Formation energy and density of states near the Fermi level for a set of crystals of space group Pm that contain carbon

Calculations with PBEsol in GPAW were carried out for 15 crystals of space group Pm that contain carbon, and the resulting formation energy and density of states near the Fermi level are collected in the table. Unlike the other columns, the mean atomic mass is taken from the formula rather than from the calculations.

```
crystal     formation energy (eV/atom)  mean atomic mass (u)  DOS within 0.2 eV of the Fermi level (states/eV per atom)
Si4Sn3C                         0.3106                 60.06                                                       0.20
Ta2NbPC2                       -0.2499                 84.97                                                       0.58
SiC                             0.6476                 20.05                                                       0.23
Si3GeC4                         0.6944                 25.62                                                       0.26
GeSn6C                          0.3912                 99.61                                                       0.24
GePb6C                          0.4381                165.98                                                       0.45
Si6GeC                          0.2046                 31.64                                                       0.10
Si2Ge3Sn2C                      0.2436                 65.44                                                       0.06
Co3NiC2                         0.0490                 43.25                                                       0.61
Ge5C3                           0.5656                 49.90                                                       0.11
Fe2Co2BC                       -0.0023                 42.06                                                       0.85
Si2Pb3C3                        0.8428                 89.23                                                       0.29
Si3SnC4                         0.7174                 31.38                                                       0.21
Si2Sn3C3                        0.5820                 56.04                                                       0.07
Si2Ge3C3                        0.4165                 38.76                                                       0.07
```

The highest density of states near the Fermi level in the table is found for Fe2Co2BC (0.85 states/eV per atom), and the lowest density of states near the Fermi level for Si2Ge3Sn2C (0.06 states/eV per atom). When density of states near the Fermi level is compared with formation energy, no clear pattern is found for these crystals.